### Point defects in crystals that contain aluminium: density of states near the Fermi level and maximum atomic spin moment

For 10 point defects in crystals that contain aluminium, I calculated the density of states near the Fermi level and maximum atomic spin moment with PBEsol, using VASP. The values are collected below. Structural relaxation was carried out separately, with PBE, prior to these calculations.

```
crystal,crystal structure,defect,DOS within 0.4 eV of the Fermi level (states/eV per atom),max. spin moment of an atom (μB)
AlFe,CsCl type,"Zn-doped, cell of 32 atoms",1.10,1.19
Mn2Al5,P4/mbm,12.5% Zn,0.50,2.02
TiAlCoPt,Pmmm,25% Sc,0.71,0.79
V3Al3C4O4,Pm,25% F,0.35,1.68
Al2CoRu,Heusler,"Mo-doped, cell of 32 atoms",0.53,1.02
Na2Al2SiGe,P4mm,"Ti-doped, cell of 24 atoms",0.30,1.01
Al2CuRh,P4/mmm,25% Fe,0.37,0.00
AlNi,R-3m,"Fe-doped, +1.6% biaxial strain in the (0001) plane, cell of 32 atoms",0.53,1.86
AlCo2Ni,I4/mmm,20% Cd,1.19,1.41
Al3FeCo4,Im-3m,"Co vacancy, cell of 31 atoms",0.57,2.65
```

Al2CuRh with 25% Fe shows the smallest maximum atomic spin moment (0.00 μB), and the Co vacancy in Al3FeCo4 the largest (2.65 μB). Within this table, knowing the density of states near the Fermi level of a crystal tells one little about its maximum atomic spin moment.